### The lattice parameter b and density of states near the Fermi level of crystals of space group P2_1 from calculation

For 13 crystals of space group P2_1 I computed the lattice parameter b and density of states near the Fermi level with PBEsol. The calculations were carried out in VASP, and the table summarizes the results.

| crystal | b (Å) | DOS within 0.2 eV of the Fermi level (states/eV per atom) |
|---|---|---|
| Ru2SiPb | 5.065 | 0.65 |
| FeMoSi2 | 4.622 | 0.78 |
| VMnSi2 | 4.588 | 0.80 |
| PdRuSiGe | 4.749 | 0.15 |
| CoPdGe2 | 4.744 | 0.51 |
| TiMnSi2 | 4.761 | 0.64 |
| IrMoGe2 | 4.843 | 0.66 |
| RuMoGe2 | 4.864 | 0.65 |
| MnPtSiGe | 4.646 | 0.37 |
| Ni2SiGe | 4.525 | 0.37 |
| CoReSi2 | 4.552 | 0.41 |
| CoPtGe2 | 4.521 | 0.48 |
| NiPdSi2 | 4.862 | 0.30 |

The calculated density of states near the Fermi level is lowest for PdRuSiGe, with 0.15 states/eV per atom, and highest for VMnSi2, with 0.80 states/eV per atom. Knowing the lattice parameter b of a crystal here gives no clear indication of its density of states near the Fermi level. The mean density of states near the Fermi level is 0.32 states/eV per atom among the 3 crystals that contain palladium and 0.58 states/eV per atom among those that do not.